### A comparison of crystals that contain titanium by mean nearest-neighbour distance, density and band gap

I used Quantum ESPRESSO 7.5 with PBE+D2 to calculate the mean nearest-neighbour distance, density and band gap for 9 crystals that contain titanium. The table gives the values I obtained. I added the mean atomic mass for comparison. It is taken from the formula and is not an output of the calculations.

```
crystal,mean atomic mass (u),mean nearest-neighbour distance (Å),density (g/cm³),band gap (eV)
ScTiCu2 (P4/mmm),55,2.70,5.74,0.00
TiBrN (Pmmn),47,2.20,4.27,0.61
Ti4C3N (Pm-3m),30,2.15,5.04,0.00
SrTiO3 (cubic perovskite),37,2.12,5.06,1.87
TiN (rock salt),31,2.12,5.39,0.00
SrTiN2 (P4/nmm),41,2.06,4.73,0.84
MgTi2O4 (spinel),26,1.98,4.03,0.00
TiO2 (P3_221),27,1.81,2.23,3.42
TiO2 (Fd-3m),27,1.81,1.80,3.30
```

When I compared the mean nearest-neighbour distance with the mean atomic mass, a larger mean nearest-neighbour distance was most of the time linked to a higher mean atomic mass. For Ti4C3N and SrTiN2, the relation is reversed. The mean nearest-neighbour distance of Ti4C3N is larger (2.15 Å against 2.06 Å), but its mean atomic mass is lower (30 u against 41 u).